Memo on band gaps of crystals that contain oxygen

The band gaps of 9 crystals that contain oxygen are tabulated below. I obtained them from calculations with LAK, carried out in VASP 6.6.1. Before these calculations, all structures had been relaxed with PBEsol. The mean atomic mass in the table is not a calculated result. It follows directly from the chemical formula.

| crystal | band gap (eV) | mean atomic mass (u) |
|---|---|---|
| CaTa3Pb2O9 (P4/mmm) | 0.00 | 76.09 |
| La2AlRuO6 (Fm-3m) | 0.00 | 50.19 |
| HfNbV2O8 (P2) | 0.00 | 41.77 |
| Ba2SrZr2Nb2O12 (R-3m) | 2.77 | 48.55 |
| Ba2ZnWO6 (Fm-3m) | 3.44 | 61.99 |
| KNbO3 (R3m) | 2.73 | 36.00 |
| BiAsO4 (I4_1/a) | 3.62 | 57.98 |
| ZrO2 (P2_1/c) | 4.27 | 41.07 |
| BaCaTi2O6 (Fm-3m) | 2.45 | 36.91 |

I see no clear relation between mean atomic mass and band gap in this table.